## Lattice parameter a and formation energy in crystals of the Cu3Au type

This table covers 14 crystals of the Cu3Au type. Its columns hold the lattice parameter a and formation energy, which we obtain from PBEsol calculations in VASP 6.6.1.

| crystal | a (Å) | formation energy (eV/atom) |
|---|---|---|
| SrSn3 | 4.7840 | -0.47 |
| Ir3Mo | 3.8495 | -0.28 |
| VCo3 | 3.4633 | -0.22 |
| Nb3Ga | 4.0576 | -0.15 |
| La3Zn | 4.8497 | -0.07 |
| Mg3Zn | 4.2895 | -0.01 |
| Co3Ir | 3.5481 | 0.04 |
| Ti3Mn | 3.9288 | 0.09 |
| ZnPb3 | 4.7557 | 0.14 |
| Nb3Pb | 4.2085 | 0.15 |
| NaZn3 | 4.0784 | 0.17 |
| Sr3La | 5.7073 | 0.19 |
| Nb3Ag | 4.0995 | 0.23 |
| MgNb3 | 4.1445 | 0.29 |

We find the largest lattice parameter a for Sr3La, at 5.7073 Å, and the smallest lattice parameter a for VCo3, at 3.4633 Å. Here the formation energy gives no clear guide to the lattice parameter a.